The change in volume per atom and distance to the site's neighbours of point defects in crystals that contain molybdenum from calculation

Here we turn to 12 point defects in crystals that contain molybdenum. Their change in volume per atom and distance to the site's neighbours, as listed in the table, come from calculations with PET-OMat-S+D3(BJ) performed in UPET.

```json
[
  {"crystal": "Mo4SeS7", "crystal structure": "P3m1", "defect": "14.3% N", "change in volume (%)": -5.1, "mean distance to neighbours (Å)": 2.03},
  {"crystal": "WMoTe2Se2", "crystal structure": "P3m1", "defect": "S-doped, cell of 24 atoms", "change in volume (%)": -1.6, "mean distance to neighbours (Å)": 2.42},
  {"crystal": "MoSe2", "crystal structure": "P6_3/mmc", "defect": "Fe-doped, cell of 24 atoms", "change in volume (%)": -1.0, "mean distance to neighbours (Å)": 2.45},
  {"crystal": "Mo2SeS3", "crystal structure": "Pmn2_1", "defect": "8.33% P", "change in volume (%)": -0.8, "mean distance to neighbours (Å)": 2.44},
  {"crystal": "WMoSe4", "crystal structure": "P-6m2", "defect": "V-doped, −1.2% biaxial strain in the (0001) plane, cell of 24 atoms", "change in volume (%)": -0.7, "mean distance to neighbours (Å)": 2.47},
  {"crystal": "WMo3Se7S", "crystal structure": "P3m1", "defect": "Br-doped, cell of 36 atoms", "change in volume (%)": 0.2, "mean distance to neighbours (Å)": 2.59},
  {"crystal": "Mo2TeS3", "crystal structure": "P3m1", "defect": "Bi-doped, cell of 24 atoms", "change in volume (%)": 0.3, "mean distance to neighbours (Å)": 2.90},
  {"crystal": "WMoSe2S2", "crystal structure": "P3m1", "defect": "Br-doped, cell of 36 atoms", "change in volume (%)": 0.7, "mean distance to neighbours (Å)": 2.61},
  {"crystal": "WMoSe3S", "crystal structure": "P3m1", "defect": "Ga-doped, cell of 36 atoms", "change in volume (%)": 0.9, "mean distance to neighbours (Å)": 2.52},
  {"crystal": "MoS2", "crystal structure": "P6_3/mmc", "defect": "12.5% Hf", "change in volume (%)": 1.4, "mean distance to neighbours (Å)": 2.48},
  {"crystal": "MoSeS", "crystal structure": "P-3m1", "defect": "8.33% Bi", "change in volume (%)": 3.1, "mean distance to neighbours (Å)": 2.71},
  {"crystal": "WMo3Se8", "crystal structure": "Pmm2", "defect": "Bi-doped, cell of 24 atoms", "change in volume (%)": 4.6, "mean distance to neighbours (Å)": 2.80}
]
```

- Of the crystals listed, Bi-doped WMo3Se8 has the largest change in volume per atom, at 4.6 %, and Mo4SeS7 with 14.3% N the smallest, at −5.1 %.
- A larger change in volume per atom generally goes along with a larger distance to the site's neighbours in this table.
- The tendency is not without exceptions. Thus MoS2 with 12.5% Hf has a larger change in volume per atom than Bi-doped Mo2TeS3 (1.4 % against 0.3 %), yet its distance to the site's neighbours is smaller: 2.48 Å compared with 2.90 Å.